## Table of minimum optical phonon frequency and mean nearest-neighbour distance for crystals of space group C2/m

The following table reports calculated minimum optical phonon frequency and mean nearest-neighbour distance for 14 crystals of space group C2/m. The calculations were made with PBEsol, and VASP was used throughout.

```
crystal	min. optical phonon at Γ (cm⁻¹)	mean nearest-neighbour distance (Å)
LiAg7O4	-47.3	1.97
Li5NbO5	25.7	1.96
SrLaPd4As4	35.4	2.67
ZnPb2O3	41.0	2.10
Ba2LaVO6	41.9	2.11
NaCo2AgO4	49.7	2.03
SnPb2O6	79.5	2.10
BaCa3O4	95.3	2.38
In2Si2O7	106.9	1.72
CoRh	118.7	2.51
NaN3	122.1	1.51
Mg5ZnO6	138.9	2.10
TaP2	139.8	2.44
CaV2O6	142.8	1.78
```

The values of minimum optical phonon frequency lie between −47.3 cm⁻¹, found for LiAg7O4, and 142.8 cm⁻¹, found for CaV2O6. The values of the mean nearest-neighbour distance and those of the minimum optical phonon frequency vary independently of one another, as far as this table shows. Although the mean nearest-neighbour distance of Ba2LaVO6 (2.11 Å) is close to that of Mg5ZnO6 (2.10 Å), their minimum optical phonon frequencies differ markedly: 41.9 cm⁻¹ against 138.9 cm⁻¹.

In the table of phonon frequencies, a negative entry denotes an imaginary frequency. Such a value indicates that the structure is not stable in the form given.